For 17 crystals that contain tungsten, the density and volume per atom were calculated with r2SCAN, using the unnamed plane-wave code, and are summarised in the table. The mean atomic mass is not a result of the calculations but follows from the formula.

| crystal | density (g/cm³) | volume per atom (Å³) | mean atomic mass (u) |
|---|---|---|---|
| Cs2WBr3Cl3 (R3m) | 4.47 | 32.81 | 88.4 |
| Ta2NbWMo2 (Cmm2) | 13.75 | 16.71 | 138.4 |
| Nb4WSi5 (R-3m) | 6.93 | 16.67 | 69.6 |
| TiWGe (C2/m) | 10.39 | 16.22 | 101.4 |
| WMo2 (C2/m) | 13.22 | 15.73 | 125.2 |
| V2RuWO10 (Pmn2_1) | 4.20 | 15.44 | 39.1 |
| V4W3 (I4/mmm) | 12.49 | 14.34 | 107.9 |
| NiIrW2 (Pmmm) | 18.24 | 14.08 | 154.6 |
| WO3 (Pbcn) | 7.15 | 13.46 | 58.0 |
| NbWSiC (P3m1) | 9.96 | 13.20 | 79.2 |
| W18O49 (P2/m) | 7.71 | 13.16 | 61.1 |
| W2N (rutile) | 16.95 | 12.46 | 127.2 |
| Nb2CrWN2 (P4mm) | 10.57 | 11.78 | 74.9 |
| IrWO4 (P-42_1m) | 11.00 | 11.07 | 73.3 |
| TiWO4 (I-4m2) | 7.49 | 10.92 | 49.3 |
| Nb4WC2N3 (P-6m2) | 9.48 | 10.89 | 62.2 |
| W6MoN7 (P-6m2) | 15.11 | 10.18 | 92.6 |

A general tendency is seen: as the mean atomic mass becomes higher, the density mostly becomes higher too. The tendency does not hold for Cs2WBr3Cl3 compared with Nb4WC2N3. With mean atomic mass values of 88.4 u and 62.2 u, their densities are 4.47 g/cm³ and 9.48 g/cm³, so the density of Cs2WBr3Cl3 is lower. For Cs2WBr3Cl3, heavier atoms are found than for Nb4WC2N3, yet a lower density. More room is taken up per atom in Cs2WBr3Cl3, 32.81 Å³ against 10.89 Å³, which fully explains this because density is mean atomic mass over volume per atom. At the ends of the range of the density stand NiIrW2 (18.24 g/cm³) and V2RuWO10 (4.20 g/cm³). Some of the crystals considered exist only on paper. Calculations of this kind do not settle whether all of them can be made.